Results for point defects in crystals that contain indium: change in volume per atom and distance to the site's neighbours

Here are the change in volume per atom and distance to the site's neighbours of 11 point defects in crystals that contain indium. None of these values is taken from experiment: each comes from my own PBE+D3(BJ) calculation in GPAW 26.7.0.

| crystal | crystal structure | defect | change in volume (%) | mean distance to neighbours (Å) |
|---|---|---|---|---|
| Ga3InTe2S2 | P3m1 | As-doped, cell of 32 atoms | -2.15 | 2.45 |
| InS | P6_3/mmc | Zn-doped, cell of 32 atoms | -1.70 | 2.43 |
| Ga3InSe3S | P3m1 | Zn-doped, cell of 32 atoms | -1.40 | 2.48 |
| GaIn3Te2Se2 | P3m1 | Hg-doped, cell of 32 atoms | -1.04 | 2.82 |
| GaIn3Se3S | P3m1 | 16.7% Sn, −2% biaxial strain in the (0001) plane | -0.85 | 2.81 |
| GaIn3Se4 | P3m1 | 16.7% Ge | -0.65 | 2.52 |
| InSe | P6_3/mmc | S-doped, cell of 32 atoms | -0.65 | 2.55 |
| In2Te3 | R-3m | 8.33% Bi | -0.08 | 3.12 |
| InSbTe3 | R3m | 8.33% Br | 0.89 | 3.03 |
| InSbTe2Se | R3m | 25% Bi | 1.18 | 2.97 |
| Ga3InTeSe3 | P3m1 | 8.33% Bi | 1.35 | 2.69 |

The distance to the site's neighbours is largest for In2Te3 with 8.33% Bi, with 3.12 Å, and smallest for Zn-doped InS, with 2.43 Å. Crystals with a larger change in volume per atom mostly have a larger distance to the site's neighbours as well. The tendency does not hold for Ga3InTeSe3 with 8.33% Bi and In2Te3 with 8.33% Bi: although the change in volume per atom of Ga3InTeSe3 with 8.33% Bi (1.35 %) is larger than that of In2Te3 with 8.33% Bi (-0.08 %), the distance to the site's neighbours of Ga3InTeSe3 with 8.33% Bi (2.69 Å) is smaller than that of In2Te3 with 8.33% Bi (3.12 Å).